Calculated Fermi velocity and density of states near the Fermi level of crystals that contain copper

We calculated the Fermi velocity and density of states near the Fermi level of 14 crystals that contain copper with WC, using GPAW, and list them in the following table. Lattice parameters and atomic positions were fixed at the values from an r2SCAN relaxation. The listed mean atomic mass derives from composition alone, not from the calculations.

```
crystal      structure  mean Fermi velocity (×10⁵ m/s)  DOS within 0.2 eV of the Fermi level (states/eV per atom)  mean atomic mass (u)
CuRh              Cmmm                             3.5                                                       1.26                  83.2
TiCu           WC type                             2.7                                                       1.17                  55.7
TiTaCu2          P-6m2                             2.7                                                       1.01                  89.0
HfTaCu2          P-6m2                             2.9                                                       0.81                 121.6
TiCu            P4/nmm                             3.8                                                       0.62                  55.7
Ti2Cu           I4/mmm                             3.2                                                       0.62                  53.1
SrGaCu2           R-3m                             6.3                                                       0.48                  71.1
CuPdSnBi          P3m1                             9.4                                                       0.39                 124.4
Cu2Ge     antifluorite                            10.6                                                       0.37                  66.6
CuSbTe2           R-3m                             8.3                                                       0.33                 110.1
In2CuAg           Pmm2                             9.2                                                       0.31                 100.3
AlCu3       Cu3Au type                            10.3                                                       0.30                  54.4
AlCu3             Pmmm                            10.2                                                       0.28                  54.4
AlCu3            Fm-3m                            11.9                                                       0.26                  54.4
```

A higher density of states near the Fermi level mostly goes with a lower Fermi velocity, though not in every case. CuRh runs against this trend: its density of states near the Fermi level is higher than that of TiTaCu2 (1.26 states/eV per atom against 1.01 states/eV per atom), yet its Fermi velocity is higher (3.5 ×10⁵ m/s against 2.7 ×10⁵ m/s). Averaged over the 4 crystals that contain titanium, the Fermi velocity is 3.1 ×10⁵ m/s, against 8.3 ×10⁵ m/s for the rest.